Here 17 crystals that contain calcium appear with their mean nearest-neighbour distance and maximum zone-centre phonon frequency without LO shift, each computed with SevenNet-0 using SevenNet 0.13.0.

| crystal | structure | mean nearest-neighbour distance (Å) | max. phonon at Γ, no LO shift (cm⁻¹) |
|---|---|---|---|
| Ca3Ru2O7 | I4/mmm | 2.08 | 639 |
| Ca2TaFeO6 | P4/mmm | 2.10 | 748 |
| Ca2CuWO6 | Fm-3m | 2.11 | 844 |
| CaNb2Sn3O9 | P-3m1 | 2.12 | 831 |
| CaLa2Cu2O6 | I4/mmm | 2.12 | 599 |
| CaTi2SnO6 | Fm-3m | 2.12 | 818 |
| CaNb2Pb3O9 | P-3m1 | 2.14 | 807 |
| Sr2CaMoO6 | Fm-3m | 2.17 | 814 |
| Ca2ZrSnO6 | P4/mmm | 2.21 | 796 |
| Sr3CaHF7 | Amm2 | 2.47 | 841 |
| Ca2SbPS6 | Fm-3m | 2.55 | 409 |
| Ba4CaO5 | I4/mmm | 2.56 | 432 |
| CaCuSi | P-62m | 2.71 | 311 |
| CaSi | Cmcm | 2.77 | 294 |
| Ca3ZnS4 | Pm-3m | 2.80 | 265 |
| CaYPS | P4/mmm | 2.84 | 259 |
| RbCaBr3 | cubic perovskite | 3.11 | 188 |

- RbCaBr3 has the largest mean nearest-neighbour distance in the table, 3.11 Å, and Ca3Ru2O7 the smallest, 2.08 Å.
- The table shows a tendency for the maximum zone-centre phonon frequency without LO shift to decrease as the mean nearest-neighbour distance increases.
- Sr3CaHF7 and Ca3Ru2O7 go against this tendency: Sr3CaHF7 has the larger mean nearest-neighbour distance (2.47 Å against 2.08 Å), yet its maximum zone-centre phonon frequency without LO shift is higher (841 cm⁻¹ against 639 cm⁻¹).